For 10 films that contain arsenic, electron affinity, minimum direct gap and ionisation energy were calculated with r2SCAN+D4 in VASP 6.6.1, and the table gives the results. The structures used here had been relaxed with PBEsol.

```
crystal            crystal structure                    film  electron affinity (eV)  minimum direct gap (eV)  ionisation energy (eV)
In2SbAs(110)                       –  9 Å, Sb at the surface                    3.74                      1.0                    4.66
BaZn2As2(101)                      –  8 Å, As at the surface                    3.68                      1.0                    4.66
In2AsN(110)                        –   9 Å, N at the surface                    4.77                      0.2                    4.93
B10As2P3N5(11-20)                  –  7 Å, As at the surface                    4.43                      1.2                    5.01
GaIn2SbAs2(11-20)               P3m1                   6.5 Å                    4.53                      0.7                    5.01
InAs(110)                          –  9 Å, As at the surface                    3.95                      1.2                    5.14
In2AsP(110)                        –   9 Å, P at the surface                    4.09                      1.2                    5.34
Ga3As2N(100)                    Imm2                   5.6 Å                    4.46                      1.2                    5.40
In4AsPN2(100)                      –  8 Å, As at the surface                    4.24                      1.2                    5.41
Al2AsP(11-20)                    R3m                   3.9 Å                    3.69                      2.5                    6.09
```

- Where the minimum direct gap is larger, the ionisation energy is mostly higher too.
- The tendency fails for In2SbAs(110) and In2AsN(110): minimum direct gap 1.0 eV against 0.2 eV, ionisation energy 4.66 eV against 4.93 eV. The crystal with the larger minimum direct gap, In2SbAs(110), has the lower ionisation energy.
- For the 4 crystals that contain phosphorus, the ionisation energy averages 5.46 eV. The remaining crystals average 4.97 eV.